### Formation energy and Young's modulus of crystals that contain tantalum

Values of formation energy and Young's modulus are given for 11 crystals that contain tantalum. All were obtained from PET-MAD-S 1.6 calculations performed with UPET.

| crystal | structure | formation energy (eV/atom) | Young's modulus (GPa) |
|---|---|---|---|
| Ta2Nb3CN4 | Cm | -1.2010 | 493 |
| TaV3C4 | Pm-3m | -0.5956 | 373 |
| HfTa5C6 | P-3m1 | -0.8061 | 364 |
| Ta4MoC5 | R-3m | -0.5688 | 357 |
| TaP | WC type | -1.0102 | 273 |
| Ta3NbAs4P4 | Cm | -0.6306 | 215 |
| TaRe2Mo | P2/m | -0.1004 | 209 |
| Ti2Ta2Si3Ge | Pm | -0.3846 | 192 |
| TaMoAs2 | P2_1/m | -0.4199 | 172 |
| TaNbW6Si6Ge2 | Fmm2 | 0.1017 | 150 |
| TaNb | Cmmm | -0.0007 | 64 |

- In general, the formation energy is lower where the Young's modulus is higher.
- TaV3C4 departs from this tendency: its Young's modulus is higher than that of TaP (373 GPa against 273 GPa), yet its formation energy is higher (-0.5956 eV/atom against -1.0102 eV/atom).
- The highest and lowest values of the Young's modulus are those of Ta2Nb3CN4 (493 GPa) and TaNb (64 GPa).
- The mean Young's modulus is 397 GPa for the 4 crystals that contain carbon and 182 GPa for the rest.